Listed below are the calculated density, Poisson's ratio, longitudinal speed of sound and bulk modulus of 13 crystals that contain silicon. All values come from PET-OMat-S calculations carried out in UPET 0.3.1.

```
crystal,structure,density (g/cm³),Poisson's ratio,longitudinal speed of sound (km/s),bulk modulus (GPa)
NiRuSi2,P4/mmm,7.5,0.3570,6.3,208
Nb3Si,Pm-3n,7.6,0.3492,5.8,173
Co2NiPdSi4,P1,6.9,0.3476,6.3,191
V3MnFe4Co4Si4,P-43m,7.2,0.3068,7.0,225
ZrTiPt2Si2,Pmn2_1,10.3,0.2897,5.4,184
Li2CdSiGe2,R3m,4.3,0.2886,4.2,46
Si6SnC,R3m,3.3,0.2614,7.0,90
Zn4Si2GeSnN8,P1,5.5,0.2593,7.2,163
ZrHfTi2Si4,Pm,6.1,0.2406,6.6,144
Si3Sn,Cmcm,3.6,0.2368,6.0,69
Ti2NbSiC2,P-6m2,5.3,0.2334,8.3,196
NaLiSi4N6,Cm,3.0,0.2129,10.4,167
Si4GeC5,I-4,3.8,0.1600,10.7,197
```

As a general tendency, the Poisson's ratio is higher where the density is higher. An exception is found in Ti2NbSiC2 and Si6SnC: although the density of Ti2NbSiC2 is higher (5.3 g/cm³ against 3.3 g/cm³), its Poisson's ratio is lower than that of Si6SnC (0.2334 against 0.2614). The density ranges from 3.0 g/cm³ for NaLiSi4N6 to 10.3 g/cm³ for ZrTiPt2Si2.